Listed below are 7 single layers that contain sulfur together with their band gap and ionisation energy. All values were calculated with HSE06 using VASP. Prior to these calculations, the structures were relaxed with r2SCAN.

```
crystal,band gap (eV),ionisation energy (eV)
W3Se4S2,2.095,5.7
Zr4TeSe3S4,0.984,6.0
GeSnSe2S2,1.162,6.5
Hf2SeS3,1.817,6.6
ZrHf2TiS8,1.660,6.8
Zr3TiS8,1.639,6.9
HfSn3S8,1.689,7.3
```

The highest ionisation energy in the table is found for HfSn3S8 (7.3 eV), the lowest for W3Se4S2 (5.7 eV). When the ionisation energy and the band gap are compared across the table, no consistent relation is found. The 4 crystals that contain selenium have a mean ionisation energy of 6.2 eV, the others one of 7.0 eV.